## Computed formation energy, density, volume per atom and Fermi velocity for selected crystals of space group C2/m

Using VASP with PBEsol, the formation energy, density, volume per atom and Fermi velocity were calculated for each of 13 crystals of space group C2/m, and the table records the results.

```
crystal   formation energy (eV/atom)  density (g/cm³)  volume per atom (Å³)  mean Fermi velocity (×10⁵ m/s)
WN                           −0.2774             15.3                  10.7                             5.8
ZrNbRe2                      −0.1088             14.1                  16.4                             6.1
FeCo2Pt                       0.0933             12.5                  12.2                             2.6
FeCo2Pd                       0.1617              9.7                  12.0                             2.7
GaPb                          0.0568              9.5                  24.1                            11.2
NiCu3                         0.0069              9.4                  11.0                             5.1
FeCo2Ni                       0.0642              9.0                  10.7                             2.6
MgPb                         −0.0772              7.6                  25.4                             9.3
InSn                         −0.0057              7.4                  26.1                            13.2
GaInSbAs                      0.0122              7.1                  22.4                            10.4
GaIn                          0.0605              6.9                  22.2                            13.9
GaInSbP                       0.0787              6.6                  21.3                            10.4
ZnNiS2                       −0.3952              5.0                  15.7                             3.0
```

On the whole, the volume per atom was larger where the Fermi velocity was higher. For WN compared with FeCo2Pt, the tendency was reversed. The Fermi velocity was 5.8 ×10⁵ m/s against 2.6 ×10⁵ m/s, while the volume per atom was 10.7 Å³ against 12.2 Å³, so WN had the higher Fermi velocity and still the smaller volume per atom. The 4 crystals that contain indium had a mean Fermi velocity of 12.0 ×10⁵ m/s, against 5.4 ×10⁵ m/s for the rest.